Minimum direct gap, mean nearest-neighbour distance, electron affinity and ionisation energy of films that contain zinc

The minimum direct gap, mean nearest-neighbour distance, electron affinity and ionisation energy shown here were calculated for 14 films that contain zinc with VASP 6.6.1 at the PBE level.

```
crystal            crystal structure                    film  minimum direct gap (eV)  mean nearest-neighbour distance (Å)  electron affinity (eV)  ionisation energy (eV)
MgZnF4(100)                     Cmmm                  10.1 Å                     4.28                                2.000                    4.65                   8.741
Li3Zn2SbO6(010)                 C2/m                   9.2 Å                     2.37                                2.017                    3.38                   5.721
CdZnS2(11-20)                   P3m1                   6.0 Å                     2.22                                2.357                    3.89                   6.114
ZnS(10-10)                         –  13 Å, S at the surface                     2.18                                2.311                    3.82                   6.009
Zn4CdTe2S3(11-20)                R3m                   6.2 Å                     1.89                                2.389                    3.77                   5.642
MgZnCdTe3(11-20)                P3m1                   9.1 Å                     1.77                                2.719                    3.69                   5.455
Zn6Se5S(010)                      Cm                  12.1 Å                     1.74                                2.405                    4.02                   5.753
ZnCd2SeS2(010)                  Imm2                   6.2 Å                     1.53                                2.463                    4.12                   5.658
ZnCd3Te2Se2(010)                  Cm                   8.9 Å                     1.41                                2.605                    4.07                   5.476
ZnSiO3(100)                     C2/m                  11.8 Å                     1.35                                1.824                    5.01                   6.337
ZnSiP2(110)                    I-42d                  13.4 Å                     1.06                                2.272                    4.65                   5.545
ZnHgTeS(11-20)                   R3m                   8.6 Å                     1.04                                2.441                    4.43                   5.471
ZnCdO2(010)                   Pmc2_1                   6.1 Å                     0.95                                1.996                    4.89                   5.839
Zn2CdO3(11-20)                  P3m1                  10.1 Å                     0.79                                1.988                    4.96                   5.743
```

Most crystals with a larger electron affinity have a smaller minimum direct gap, with some exceptions. Compare MgZnF4(100) and MgZnCdTe3(11-20). With 4.65 eV, the electron affinity of MgZnF4(100) is larger than the 3.69 eV of MgZnCdTe3(11-20), yet its minimum direct gap, 4.28 eV, is larger than 1.77 eV.